This table holds calculated values of the energy above the bulk, ionisation energy and electron affinity for 18 sheets that contain selenium. The calculations were done in VASP at the r2SCAN+D3(BJ) level.

```
crystal               form  energy above the bulk (J/m²)  ionisation energy (eV)  electron affinity (eV)
HgPSe3            2 layers                         0.309                     6.0                    4.43
WSe2              2 layers                         0.475                     5.2                    3.65
Pt2Se3S           2 layers                         0.455                     5.4                    4.67
Ga2In4TeSe5   single layer                         0.254                     5.7                    4.22
GeSe2             4 layers                         0.331                     5.9                    5.78
TeSeO6        single layer                         0.260                     9.6                    6.38
Zr2Hf3SeS9        2 layers                         0.345                     6.5                    5.20
SnSe2             4 layers                         0.306                     6.3                    5.28
Bi2TeSe2          2 layers                         0.319                     5.8                    4.73
SrSbSe2F      single layer                         0.513                     4.9                    4.77
TiSn3SeS7     single layer                         0.300                     6.8                    5.94
ZrHf2Se6          2 layers                         0.351                     5.9                    5.07
Mo5Te2Se8     single layer                         0.424                     5.4                    3.91
PtSeS             4 layers                         0.488                     5.8                    5.22
ZrTi2Sn2Se10      2 layers                         0.346                     5.9                    5.48
Hf3SnSe2S6    single layer                         0.304                     6.6                    6.22
WMoSe4        single layer                         0.449                     5.4                    3.83
Hf4TiSe10         2 layers                         0.368                     5.8                    5.36
```

There is a general tendency for the ionisation energy to be lower in crystals whose energy above the bulk is higher. Compare Zr2Hf3SeS9 with Ga2In4TeSe5. Although the energy above the bulk of Zr2Hf3SeS9 (0.345 J/m²) is higher than that of Ga2In4TeSe5 (0.254 J/m²), the ionisation energy of Zr2Hf3SeS9 (6.5 eV) is higher than that of Ga2In4TeSe5 (5.7 eV). For the energy above the bulk, the two extremes are SrSbSe2F, at 0.513 J/m², and Ga2In4TeSe5, at 0.254 J/m².